Computed maximum atomic spin moment, mean nearest-neighbour distance and density of crystals that contain boron

We calculated the maximum atomic spin moment, mean nearest-neighbour distance and density of 8 crystals that contain boron with LDA. The calculations were run in VASP, and the results are collected in the table below. The mean atomic mass needs no calculation of this kind, since it is fixed by the formula of each crystal.

```json
[
  {"crystal": "Fe5Co3B4", "structure": "Cm", "max. spin moment of an atom (μB)": 1.6, "mean nearest-neighbour distance (Å)": 2.07, "mean atomic mass (u)": 42, "density (g/cm³)": 8.36},
  {"crystal": "LuFe2B2C", "structure": "I4/mmm", "max. spin moment of an atom (μB)": 1.5, "mean nearest-neighbour distance (Å)": 1.83, "mean atomic mass (u)": 53, "density (g/cm³)": 8.71},
  {"crystal": "CeB6", "structure": "Pm-3m", "max. spin moment of an atom (μB)": 0.4, "mean nearest-neighbour distance (Å)": 1.81, "mean atomic mass (u)": 29, "density (g/cm³)": 5.08},
  {"crystal": "LaGdB8C4", "structure": "I4/mmm", "max. spin moment of an atom (μB)": 6.5, "mean nearest-neighbour distance (Å)": 1.74, "mean atomic mass (u)": 31, "density (g/cm³)": 5.69},
  {"crystal": "Co2B", "structure": "I4/mcm", "max. spin moment of an atom (μB)": 0.7, "mean nearest-neighbour distance (Å)": 2.08, "mean atomic mass (u)": 43, "density (g/cm³)": 8.77},
  {"crystal": "LuFeNiB2C", "structure": "I-4m2", "max. spin moment of an atom (μB)": 0.4, "mean nearest-neighbour distance (Å)": 1.82, "mean atomic mass (u)": 54, "density (g/cm³)": 8.90},
  {"crystal": "Fe2CoPtB2", "structure": "Fmm2", "max. spin moment of an atom (μB)": 1.7, "mean nearest-neighbour distance (Å)": 2.15, "mean atomic mass (u)": 65, "density (g/cm³)": 11.55},
  {"crystal": "Mn2Fe5CoB4", "structure": "Pm", "max. spin moment of an atom (μB)": 1.3, "mean nearest-neighbour distance (Å)": 2.08, "mean atomic mass (u)": 41, "density (g/cm³)": 8.24}
]
```

- Among these crystals the density is highest for Fe2CoPtB2 and lowest for CeB6, with values of 11.55 g/cm³ and 5.08 g/cm³.
- The mean atomic mass and the density tend to go together here. Where the mean atomic mass is higher, the density is mostly higher as well.
- One exception is LuFe2B2C. Its mean atomic mass is higher than that of Co2B (53 u against 43 u), yet its density is lower (8.71 g/cm³ against 8.77 g/cm³).
- For the 5 crystals that contain iron, the mean density comes to 9.15 g/cm³. The remaining crystals give a mean of 6.51 g/cm³.